Films with (10-10) faces compared by ionisation energy, band gap and electron affinity

Using PBE+D3(BJ) in CP2K, we computed the ionisation energy, band gap and electron affinity of 14 films with (10-10) faces. The table summarizes what came out. Structural relaxation was done separately, with PBEsol, ahead of the calculations reported here.

```
crystal	crystal structure	film	ionisation energy (eV)	band gap (eV)	electron affinity (eV)
BaCl2(10-10)	–	14 Å, Cl at the surface	6.915	4.71	2.2
Ba3BrCl5(10-10)	–	14 Å, Br at the surface	6.908	4.46	2.4
Ba3Cl5F(10-10)	–	14 Å, F at the surface	6.846	4.91	1.9
Al2GaInO6(10-10)	P-3m1	5.5 Å	6.416	1.73	4.7
Ba3ICl5(10-10)	–	14 Å, I at the surface	6.411	3.59	2.8
ZnO(10-10)	wurtzite	11.2 Å	5.843	0.93	4.9
AlN(10-10)	wurtzite	13.5 Å	5.703	2.71	3.0
AlGa3In2N6(10-10)	P31m	9.9 Å	5.410	1.25	4.2
CdPbS2(10-10)	R-3m	6.9 Å	5.406	1.20	4.2
ZnTe(10-10)	wurtzite	7.4 Å	5.131	1.82	3.3
SiC(10-10)	P6_3mc	10.7 Å, H-capped	4.868	2.67	2.2
GaAs(10-10)	wurtzite	13.9 Å	4.701	0.84	3.9
Ge3Sn(10-10)	P-3m1	14.4 Å, H-capped	4.286	0.16	4.1
BaNaBi(10-10)	P-62m	14.8 Å	2.660	0.37	2.3
```

Sorting by ionisation energy and by band gap gives broadly similar orders, since crystals with a higher ionisation energy tend to have a larger band gap. A counterexample: ZnO(10-10) (ionisation energy 5.843 eV, band gap 0.93 eV) and SiC(10-10) (ionisation energy 4.868 eV, band gap 2.67 eV). The ionisation energy of ZnO(10-10) is higher, yet its band gap is smaller. Al2GaInO6(10-10) and AlN(10-10) are a further exception. The ionisation energy is higher for Al2GaInO6(10-10) (6.416 eV) than for AlN(10-10) (5.703 eV), but the band gap does not follow, since 1.73 eV for Al2GaInO6(10-10) is smaller than 2.71 eV for AlN(10-10). The mean band gap is 4.42 eV among the 4 crystals that contain chlorine and 1.37 eV among those that do not. The band gap spans a range from 0.16 eV for Ge3Sn(10-10) up to 4.91 eV for Ba3Cl5F(10-10).